**Crystals of space group Pnma: band gap, lattice parameter b and mean nearest-neighbour distance**

This file holds band gap, lattice parameter b and mean nearest-neighbour distance for 6 crystals of space group Pnma. The values come from SCAN calculations run in VASP. Mean atomic mass comes from the chemical formula, not from the calculations.

| crystal | band gap (eV) | b (Å) | mean nearest-neighbour distance (Å) | mean atomic mass (u) |
|---|---|---|---|---|
| KPbBr3 | 3.6 | 4.506 | 3.066 | 97 |
| CsPbBr3 | 3.2 | 4.567 | 3.101 | 116 |
| Cs2O | 2.3 | 5.349 | 2.735 | 94 |
| BaO2 | 4.1 | 5.364 | 1.822 | 56 |
| TiSi | 0.0 | 3.626 | 2.473 | 38 |
| RbPbBr3 | 3.1 | 4.555 | 3.072 | 106 |

- Crystals with a higher mean atomic mass mostly have a larger mean nearest-neighbour distance as well. There are exceptions.
- Compare BaO2 and TiSi. BaO2 has the higher mean atomic mass, 56 u against 38 u. But its mean nearest-neighbour distance is smaller, 1.822 Å against 2.473 Å.
- Series with one element going down a group: KPbBr3 3.066 Å, RbPbBr3 3.072 Å, CsPbBr3 3.101 Å. Each step gives a higher value of mean nearest-neighbour distance.